The table below lists the minimum direct gap and ionisation energy of 7 films that contain selenium. All values were calculated with PBE+D4 in CP2K.

```json
[
  {"crystal": "Li4SeS(11-20)", "crystal structure": "R-3m", "film": "6.2 Å", "minimum direct gap (eV)": 2.9, "ionisation energy (eV)": 5.3},
  {"crystal": "Li2In2SeS3(11-20)", "crystal structure": "–", "film": "8 Å, Se at the surface", "minimum direct gap (eV)": 2.2, "ionisation energy (eV)": 6.3},
  {"crystal": "Cd2HgSeS2(11-20)", "crystal structure": "P3m1", "film": "4.2 Å", "minimum direct gap (eV)": 1.8, "ionisation energy (eV)": 5.7},
  {"crystal": "Bi2SeO2(101)", "crystal structure": "I4/mmm", "film": "11.2 Å", "minimum direct gap (eV)": 1.4, "ionisation energy (eV)": 4.6},
  {"crystal": "CdSe(10-10)", "crystal structure": "wurtzite", "film": "11.2 Å", "minimum direct gap (eV)": 1.2, "ionisation energy (eV)": 5.7},
  {"crystal": "Cd3Se2S(110)", "crystal structure": "–", "film": "13 Å, S at the surface", "minimum direct gap (eV)": 1.1, "ionisation energy (eV)": 5.8},
  {"crystal": "Cd3TeSe2(110)", "crystal structure": "–", "film": "13 Å, Te at the surface", "minimum direct gap (eV)": 0.9, "ionisation energy (eV)": 5.2}
]
```

The minimum direct gap runs from 0.9 eV for Cd3TeSe2(110) up to 2.9 eV for Li4SeS(11-20). If you compare the minimum direct gap with the ionisation energy, no clear pattern shows up in this table. If you take only the 4 crystals that contain cadmium, their minimum direct gap averages 1.2 eV, compared with 2.2 eV for the rest.